The following table contains the minimum direct gaps of 14 crystals that contain lithium. These values were obtained by calculation with WC, run in Elk. Before these calculations, the structures had been relaxed using PBE. The mean atomic mass given in the table was not a result of the calculations but followed from the chemical formula.

```
crystal               mean atomic mass (u)  minimum direct gap (eV)
Li2ZnSnS4 (I-42m)                     40.8                    1.623
Li3SI (R3)                            36.0                    3.419
NaLiTa2O4 (P-3m1)                     57.0                    1.569
LiCl (rock salt)                      21.2                    6.087
CsLiBrCl (R3m)                        63.8                    4.116
Li2CdSiS4 (I-4)                       35.3                    3.117
LiInTe2 (P-4m2)                       94.2                    0.720
LiCl (zinc blende)                    21.2                    5.785
LiCl (CsCl type)                      21.2                    5.072
LiAgCl2 (Pmn2_1)                      46.4                    2.261
NaLiS (half-Heusler)                  20.7                    2.935
LiHF2 (R-3m)                          11.5                    8.238
LiCl (wurtzite)                       21.2                    5.791
Li2ZnSnS4 (I-4)                       40.8                    2.025
```

The minimum direct gap and the mean atomic mass generally moved in opposite directions: a larger minimum direct gap mostly went with a lower mean atomic mass. Compared with Li2ZnSnS4 (I-42m), CsLiBrCl had a larger minimum direct gap, 4.116 eV against 1.623 eV, and yet a higher mean atomic mass, 63.8 u against 40.8 u, contrary to the tendency. Another such case was found for LiCl (rock salt) and NaLiS. Of the two, LiCl (rock salt) had the larger minimum direct gap, at 6.087 eV compared with 2.935 eV for NaLiS, but its mean atomic mass was higher, at 21.2 u against 20.7 u. It should be kept in mind that calculations of this kind did not establish that each crystal could be prepared, and some existed only in theory.